We calculated density, mean nearest-neighbour distance and band gap for 17 crystals that contain magnesium. The method was PW91. The program was GPAW 26.7.0. The results are listed below. Unlike the other columns, the mean atomic mass needs no calculation. It is fixed by the formula.

| crystal | density (g/cm³) | mean nearest-neighbour distance (Å) | mean atomic mass (u) | band gap (eV) |
|---|---|---|---|---|
| MgCd (WC type) | 5.164 | 3.033 | 68 | 0.000 |
| MgAl (R-3m) | 2.173 | 2.987 | 26 | 0.000 |
| LiMg (P4/mmm) | 1.274 | 2.980 | 16 | 0.000 |
| Mg2MnIn (Heusler) | 4.550 | 2.958 | 55 | 0.000 |
| MgAg (CsCl type) | 5.938 | 2.885 | 66 | 0.000 |
| MgTe (wurtzite) | 3.681 | 2.811 | 76 | 2.401 |
| Mg2PbP2 (P-4m2) | 4.740 | 2.711 | 64 | 0.000 |
| Mg4SnPbP4 (I-42m) | 4.153 | 2.706 | 55 | 0.000 |
| MgHgSe2 (P3m1) | 5.526 | 2.633 | 96 | 0.311 |
| Mg3ZnSe4 (P-6m2) | 3.835 | 2.577 | 57 | 0.635 |
| MgCdSeS (R3m) | 3.920 | 2.518 | 62 | 1.587 |
| Mg3HgSeS3 (P3m1) | 3.749 | 2.505 | 56 | 0.839 |
| Mg3ZnO4 (Pm-3m) | 4.321 | 2.134 | 25 | 2.196 |
| MgZn2CdO4 (Pm) | 5.197 | 2.013 | 41 | 0.771 |
| MgF2 (rutile) | 3.075 | 2.004 | 21 | 6.959 |
| MgO (wurtzite) | 2.758 | 1.990 | 20 | 3.465 |
| MgZnO2 (Pmc2_1) | 4.146 | 1.985 | 30 | 2.081 |

A larger mean nearest-neighbour distance tends to go with a smaller band gap. MgTe and MgZn2CdO4 run against this tendency. The mean nearest-neighbour distance of MgTe is larger, at 2.811 Å against 2.013 Å. Yet its band gap is larger, at 2.401 eV against 0.771 eV.

Expect the PW91 band gaps to be somewhat low. Measured gaps are usually larger.